### Densities of states near the Fermi level of crystals that contain nickel

The table lists densities of states near the Fermi level for 8 crystals that contain nickel, calculated with revPBE in FLEUR. These calculations start from structures that had already been relaxed with PBEsol. The mean atomic mass is not a result of the calculations. It follows directly from the formula.

```json
[
  {"crystal": "Al3NiPt (P3m1)", "DOS within 0.2 eV of the Fermi level (states/eV per atom)": 0.206, "mean atomic mass (u)": 66.9},
  {"crystal": "NiPd2IrSi4 (Pm)", "DOS within 0.2 eV of the Fermi level (states/eV per atom)": 0.229, "mean atomic mass (u)": 72.0},
  {"crystal": "NiB (Cmcm)", "DOS within 0.2 eV of the Fermi level (states/eV per atom)": 0.286, "mean atomic mass (u)": 34.8},
  {"crystal": "FeNiB2 (P2_1/m)", "DOS within 0.2 eV of the Fermi level (states/eV per atom)": 0.380, "mean atomic mass (u)": 34.0},
  {"crystal": "Co3NiSi3Ge (R3)", "DOS within 0.2 eV of the Fermi level (states/eV per atom)": 0.394, "mean atomic mass (u)": 49.0},
  {"crystal": "BaNiS2 (P4/nmm)", "DOS within 0.2 eV of the Fermi level (states/eV per atom)": 0.481, "mean atomic mass (u)": 65.0},
  {"crystal": "NiTe (NiAs type)", "DOS within 0.2 eV of the Fermi level (states/eV per atom)": 0.613, "mean atomic mass (u)": 93.1},
  {"crystal": "NiCu2Ru (P4/mmm)", "DOS within 0.2 eV of the Fermi level (states/eV per atom)": 1.368, "mean atomic mass (u)": 71.7}
]
```

We see no clear relation between the mean atomic mass and the density of states near the Fermi level here. Of all entries, NiCu2Ru has the highest density of states near the Fermi level (1.368 states/eV per atom) and Al3NiPt the lowest density of states near the Fermi level (0.206 states/eV per atom).